## Crystals of space group P2_1/c that contain fluorine, formation energy and band gap

Below are formation energy and band gap of 11 crystals of space group P2_1/c that contain fluorine, calculated with PBEsol using VASP.

```
crystal   formation energy (eV/atom)  band gap (eV)
Na3InF6                       -2.693            5.2
Na3YF6                        -3.281            6.6
CuF2                          -1.465            0.0
LiScN2F2                      -1.944            0.0
Na3ScF6                       -3.266            6.9
Na2PdF4                       -2.105            1.1
LiAgF4                        -1.698            1.6
CoNiF4                        -1.659            0.4
RbCOF3                        -2.056            6.4
RbSeCF3                       -1.457            3.7
Na3LuF6                       -3.250            5.5
```

Crystals with a higher formation energy mostly have a smaller band gap. RbSeCF3 and LiScN2F2 go against this: RbSeCF3 has the higher formation energy (-1.457 eV/atom vs -1.944 eV/atom), yet its band gap is larger (3.7 eV vs 0.0 eV).